Listed here are the layer spacing, minimum direct gap and effective hole mass of 10 sheets that contain sulfur, as obtained from r2SCAN+rVV10 calculations run in VASP 6.6.1.

| crystal | form | layer spacing (Å) | minimum direct gap (eV) | hole mass (mₑ) |
|---|---|---|---|---|
| MgSnP2S6 | 2 layers | 6.571 | 2.515 | 0.9 |
| SnS2 | 5 layers | 5.974 | 2.064 | 2.7 |
| SnPS3 | 3 layers | 6.435 | 1.993 | 0.6 |
| GaInS2 | 3 layers | 8.029 | 1.865 | 6.1 |
| Mo2SeS3 | 3 layers | 6.340 | 1.636 | 0.9 |
| Sn2SeS3 | 2 layers | 6.079 | 1.393 | 0.5 |
| SiSeS | 3 layers | 6.055 | 1.328 | 0.4 |
| SnSeS | 5 layers | 6.107 | 0.893 | 0.4 |
| Ge5Sn3Se4S4 | 2 layers | 11.043 | 0.877 | 0.4 |
| GeSn2Se3S3 | 2 layers | 6.098 | 0.695 | 0.5 |

On the whole, a larger minimum direct gap goes together with a larger effective hole mass in this table. One exception is MgSnP2S6. Its minimum direct gap is larger than that of GaInS2 (2.515 eV against 1.865 eV), and still its effective hole mass, at 0.9 mₑ, is smaller than that of GaInS2, at 6.1 mₑ. If we separate the 6 crystals that contain selenium from the rest, their mean effective hole mass is 0.5 mₑ, against 2.6 mₑ for the rest.